# Crystals of space group Fm-3m that contain fluorine: computed density and lattice parameter a

Calculations with MACE-MPA-0+D3(BJ), carried out in MACE, give the density and lattice parameter a of the 12 crystals of space group Fm-3m that contain fluorine listed below.

```
crystal,density (g/cm³),a (Å)
RbKMg2F6,3.60,8.094
K2SiF6,2.72,8.131
K2NaAlF6,2.96,8.159
Na3InF6,3.18,8.535
Rb2MnF6,3.52,8.624
Rb2KGaF6,3.75,8.865
Cs2NaFeF6,4.35,8.879
Na2InAgF6,3.60,8.905
K2InAgF6,3.81,8.980
Cs2SiF6,3.72,8.995
Rb2InAgF6,4.55,9.049
Cs2InAgF6,5.18,9.173
```

On the whole, a higher density goes with a larger lattice parameter a in this table. An exception to the tendency is found in Cs2NaFeF6 and Cs2SiF6, where the density is higher for Cs2NaFeF6 (4.35 g/cm³ versus 3.72 g/cm³) while the lattice parameter a of Cs2NaFeF6 is smaller (8.879 Å versus 8.995 Å). A mean lattice parameter a of 9.027 Å is found for the 4 crystals that contain silver, compared with 8.535 Å for the others.